# How crystals that contain antimony compare: Fermi velocity and mean nearest-neighbour distance

Below are calculated Fermi velocity and mean nearest-neighbour distance for 6 crystals that contain antimony. The calculations used PBE+rVV10L and ran in VASP. One column needs no calculation. The mean atomic mass comes straight from the formula.

\begin{tabular}{lrrrr}
\hline
crystal & structure & mean Fermi velocity (×10⁵ m/s) & mean nearest-neighbour distance (Å) & mean atomic mass (u) \\
\hline
PdSb & NiAs type & 8.21 & 2.768 & 114.1 \\
AlSb & Pmmn & 8.81 & 2.803 & 74.4 \\
CdSnSb2 & P3m1 & 3.35 & 2.820 & 118.7 \\
GaAlSb2 & C222 & 10.18 & 2.837 & 85.1 \\
GaInSb2 & C222 & 10.57 & 2.915 & 107.0 \\
SnSb & rock salt & 13.29 & 3.077 & 120.2 \\
\hline
\end{tabular}

Sort the crystals by Fermi velocity, and the mean nearest-neighbour distance mostly climbs along with it. The tendency does not hold for PdSb and CdSnSb2. With 8.21 ×10⁵ m/s against 3.35 ×10⁵ m/s, PdSb has the higher Fermi velocity, but with 2.768 Å against 2.820 Å, its mean nearest-neighbour distance is smaller. SnSb has the highest Fermi velocity in the table, at 13.29 ×10⁵ m/s. CdSnSb2 has the lowest, at 3.35 ×10⁵ m/s.